**Crystals of space group P6_3/mmc: degrees of spin polarisation near the Fermi level**

The 6 crystals of space group P6_3/mmc in the table below are compared by their degrees of spin polarisation near the Fermi level, which were computed with VASP 6.6.1 at the LDA level. All calculations were done on structures that had previously been relaxed with PBEsol. While the other values come from the calculations, the mean atomic mass is fixed by the formula of each crystal.

| crystal | mean atomic mass (u) | degree of spin polarisation (%) |
|---|---|---|
| Fe3Sn | 72 | 31.6 |
| LaCrGe3 | 82 | 36.9 |
| Fe3Ge | 60 | 19.5 |
| GaRu2 | 91 | 2.2 |
| Mn3Sn | 71 | 57.1 |
| Co3Mo | 68 | 0.7 |

For these crystals, the mean atomic mass and the degree of spin polarisation near the Fermi level vary without any clear connection to each other. The two ends of the range of degree of spin polarisation near the Fermi level are Mn3Sn, with the highest degree of spin polarisation near the Fermi level of 57.1 %, and Co3Mo, with the lowest degree of spin polarisation near the Fermi level of 0.7 %.